We run VASP 6.6.1 with PBEsol on 9 point defects in crystals that contain molybdenum and report their calculated defect formation energy, outward shift of the neighbours and maximum shift of a host atom in the table.

| crystal | crystal structure | defect | defect formation energy (eV) | mean outward shift of neighbours (Å) | max. shift of a host atom (Å) |
|---|---|---|---|---|---|
| TaMo2Si2C5 | P3m1 | C vacancy (site 4 of 5), cell of 39 atoms | 1.4 | -0.165 | 0.39 |
| Al2Mo3C | P4_132 | Mo vacancy, cell of 23 atoms | 2.0 | -0.073 | 0.15 |
| W3MoB8 | P3m1 | Mo vacancy, cell of 47 atoms | 3.1 | -0.046 | 0.08 |
| NbMo | Cmm2 | Nb vacancy (site 3 of 3), cell of 23 atoms | 3.7 | -0.030 | 0.06 |
| MgAlMo4 | C2/m | Al-on-Mg antisite, cell of 36 atoms | -1.5 | -0.027 | 0.06 |
| NbAl10Mo | P312 | Al vacancy (site 3 of 5), cell of 35 atoms | 2.1 | -0.021 | 0.14 |
| PtMo | WC type | Pt-on-Mo antisite, −1% biaxial strain in the (0001) plane, cell of 36 atoms | -0.5 | 0.006 | 0.04 |
| Ti2NiMo | Heusler | Ti-on-Mo antisite, cell of 32 atoms | 0.9 | 0.030 | 0.03 |
| VMoN2 | P-3m1 | Mo-on-V antisite, cell of 36 atoms | 1.5 | 0.047 | 0.05 |

The Mo-on-V antisite in VMoN2 shows the largest outward shift of the neighbours in the table (0.047 Å), while the C vacancy in TaMo2Si2C5 shows the smallest (-0.165 Å). A larger maximum shift of a host atom tends to go with a smaller outward shift of the neighbours in this set. One exception involves the Al vacancy in NbAl10Mo and the Nb vacancy in NbMo. The maximum shift of a host atom of the Al vacancy in NbAl10Mo is larger (0.14 Å against 0.06 Å), but its outward shift of the neighbours is larger (-0.021 Å against -0.030 Å).